**Band gap and effective hole mass calculated for crystals that contain zirconium**

Listed below are the band gap and effective hole mass of 10 crystals that contain zirconium. The values were calculated with SIESTA at the LDA level. Prior to these calculations, all structures were relaxed with r2SCAN+D3(BJ). Mean atomic masses were obtained from the formulae rather than from the calculations.

```
crystal,structure,mean atomic mass (u),band gap (eV),hole mass (mₑ)
ZrHf4Se10,C2/m,106.3,0.397,0.49
ZrHf3Se8,P-1,104.9,0.359,0.28
ZrHf2Se5S,Cm,97.2,0.428,0.54
ZrPtSe2S2,Pm,84.7,0.357,0.70
ZrHf4S10,C2/m,75.1,0.810,0.74
Zr2Hf3SeS9,Cm,72.4,0.642,0.69
Zr2PtSnS8,C2/m,62.7,0.597,0.63
Zr2HfS6,P-31m,61.5,0.756,0.74
ZrHfTiS6,R3,56.7,0.399,0.63
ZrS2,CdI2 type,51.8,0.718,0.72
```

Although the band gaps of ZrHf3Se8 and ZrPtSe2S2 are almost equal, at 0.359 eV and 0.357 eV, their effective hole masses differ markedly, at 0.28 mₑ and 0.70 mₑ. A larger band gap is generally accompanied by a larger effective hole mass, although the trend is not strict. An exception is provided by ZrHf2Se5S and ZrPtSe2S2: ZrHf2Se5S has the larger band gap (0.428 eV against 0.357 eV), yet its effective hole mass is smaller (0.54 mₑ against 0.70 mₑ). Averaged over the 5 crystals that contain selenium, the effective hole mass amounts to 0.54 mₑ. The average over the rest of the table is 0.69 mₑ.